This table holds density and volume per atom for 9 crystals of space group Pm-3n that contain hydrogen. The calculations used PBE as implemented in VASP. The mean atomic mass is not a calculated result. It follows from the formula.

| crystal | density (g/cm³) | volume per atom (Å³) | mean atomic mass (u) |
|---|---|---|---|
| Zr3H | 5.9 | 19.4 | 68.7 |
| Cs3H | 2.3 | 73.7 | 99.9 |
| Hf3H | 11.7 | 19.1 | 134.1 |
| BeH3 | 1.1 | 4.4 | 3.0 |
| MoH3 | 7.0 | 5.9 | 24.7 |
| Sm3H | 6.6 | 28.4 | 113.0 |
| BiH3 | 8.8 | 10.0 | 53.0 |
| Cu3H | 7.1 | 11.2 | 47.9 |
| Mo3H | 8.8 | 13.6 | 72.2 |

Of all crystals here, Cs3H has the largest volume per atom (73.7 Å³) and BeH3 the smallest volume per atom (4.4 Å³). A larger volume per atom tends to go with a higher mean atomic mass. Compare Cs3H and Hf3H. Cs3H has a larger volume per atom (73.7 Å³, against 19.1 Å³ for Hf3H), but a lower mean atomic mass (99.9 u, against 134.1 u). With 19.4 Å³ and 19.1 Å³, Zr3H and Hf3H are nearly equal in volume per atom. Their mean atomic mass is not: 68.7 u versus 134.1 u.